Table of surface energy and work function: films with (10-10) faces that contain aluminium

Below are the surface energy and work function of 11 films with (10-10) faces that contain aluminium, all calculated in GPAW 26.7.0 at the PBE level.

\begin{tabular}{lrrrr}
\hline
crystal & crystal structure & film & surface energy (J/m²) & work function (eV) \\
\hline
Al3Cu2(10-10) & P-3m1 & 14.4 Å & 1.4 & 4.6 \\
InAlN2(10-10) & R-3m & 3.6 Å & 1.7 & 4.4 \\
AlIn2P3(10-10) & P-3m1 & 9.9 Å & 0.5 & 4.4 \\
AlNi(10-10) & R-3m & 5.5 Å & 1.6 & 4.3 \\
Al(10-10) & hcp & 12.4 Å & 0.8 & 4.0 \\
Al2In(10-10) & CdI2 type & 15.9 Å & 0.2 & 3.9 \\
ZrAl2(10-10) & P6\_3/mmc & 13.7 Å & 1.7 & 3.8 \\
Zr2AlN(10-10) & P6\_3/mmc & 14.1 Å & 2.2 & 3.8 \\
ZrAlNi(10-10) & P-62m & 11.9 Å & 2.1 & 3.7 \\
YAlNi(10-10) & P-62m & 12.1 Å & 1.5 & 3.0 \\
Cs3NbAl2C3(10-10) & P-62m & 5.4 Å & 0.4 & 1.8 \\
\hline
\end{tabular}

Al3Cu2(10-10) has the largest work function in the table, 4.6 eV, and Cs3NbAl2C3(10-10) the smallest, 1.8 eV. The surface energy does not follow the work function in any clear way here.